The following table gives the mean nearest-neighbour distance, effective electron mass and ionisation energy for 11 sheets that contain sulfur. Every entry is the result of a PBE+D3(BJ) calculation performed with VASP 6.6.1.

```
crystal            form  mean nearest-neighbour distance (Å)  electron mass (mₑ)  ionisation energy (eV)
Hf4TiS10   single layer                               2.5005                 0.6                     6.2
Pd3P2S8    single layer                               2.1095                 1.7                     6.4
HfS2           5 layers                               2.5366                 0.4                     6.2
PtSnS4         4 layers                               2.4274                 0.5                     5.9
In3Se2S        2 layers                               2.5989                 0.2                     5.8
In4Te2SeS  single layer                               2.6699                 0.2                     5.7
Bi2Te2S    single layer                               2.9691                 0.1                     5.4
GaInSeS        2 layers                               2.5094                 0.2                     5.8
ZrHf3S8    single layer                               2.5415                 0.4                     6.3
SnS2           2 layers                               2.5827                 0.4                     6.7
ZrSeS      single layer                               2.6202                 0.4                     5.8
```

The ionisation energy ranges from 5.4 eV for Bi2Te2S to 6.7 eV for SnS2. A larger effective electron mass goes, in most cases, with a higher ionisation energy. A counterexample: Hf4TiS10 (effective electron mass 0.6 mₑ, ionisation energy 6.2 eV) and SnS2 (effective electron mass 0.4 mₑ, ionisation energy 6.7 eV). The effective electron mass of Hf4TiS10 is larger, yet its ionisation energy is lower. I find another exception in PtSnS4 and ZrHf3S8. With an effective electron mass of 0.5 mₑ, PtSnS4 exceeds ZrHf3S8 (0.4 mₑ), but the ionisation energy of PtSnS4, 5.9 eV, is lower than the 6.3 eV found for ZrHf3S8. Averaged over the 4 crystals that contain selenium, the ionisation energy is 5.8 eV. For the remaining crystals the mean is 6.2 eV.